**Calculated maximum shift of a host atom and defect formation energy for magnesium vacancies in crystals that contain sulfur**

The table lists maximum shift of a host atom and defect formation energy for 12 magnesium vacancies in crystals that contain sulfur. All values were calculated with PBEsol in VASP 6.6.1.

| crystal | crystal structure | defect | max. shift of a host atom (Å) | defect formation energy (eV) |
|---|---|---|---|---|
| Mg6Te4SeS | C2/m | Mg vacancy (site 1 of 2), cell of 35 atoms | 0.265 | 2.747 |
| MgZn2SeS2 | P3m1 | Mg vacancy, cell of 23 atoms | 0.148 | 5.257 |
| Mg2ZnCdS4 | R3m | Mg vacancy (site 2 of 2), cell of 31 atoms | 0.074 | 5.739 |
| Mg4CdS5 | R3m | Mg vacancy (site 2 of 4), cell of 29 atoms | 0.068 | 6.222 |
| MgSc2S4 | spinel | Mg vacancy, cell of 27 atoms | 0.050 | 5.271 |
| Mg5TeS4 | R-3m | Mg vacancy (site 3 of 3), cell of 29 atoms | 0.289 | 3.033 |
| Mg6Te2SeS3 | Pmm2 | Mg vacancy (site 2 of 6), cell of 23 atoms | 0.236 | 5.158 |
| Mg4Se3S | Pm | Mg vacancy (site 4 of 4), cell of 31 atoms | 0.204 | 5.284 |
| MgAl2S4 | Pnma | Mg vacancy, cell of 27 atoms | 0.183 | 5.829 |
| MgCd2S3 | P3m1 | Mg vacancy, cell of 23 atoms | 0.168 | 5.762 |
| Mg2SeS | Cm | Mg vacancy (site 6 of 6), cell of 35 atoms | 1.211 | 5.009 |
| MgZnCd2S4 | P3m1 | Mg vacancy, cell of 31 atoms | 0.088 | 5.686 |

Defect formation energy and maximum shift of a host atom tend to move in opposite directions. Where the defect formation energy is higher, the maximum shift of a host atom is mostly smaller. The Mg vacancy in MgAl2S4 goes against this. Its defect formation energy is higher than that of the Mg vacancy in MgSc2S4, 5.829 eV against 5.271 eV. Yet its maximum shift of a host atom is larger: 0.183 Å against 0.050 Å. A mean maximum shift of a host atom of 0.413 Å holds for the 5 crystals that contain selenium. The remaining crystals average 0.131 Å. The Mg vacancy in Mg2SeS has the largest maximum shift of a host atom in the table, at 1.211 Å. The Mg vacancy in MgSc2S4 has the smallest maximum shift of a host atom, at 0.050 Å.

Neutral defects are considered. Atoms are exchanged with the pure elements when the energies are computed.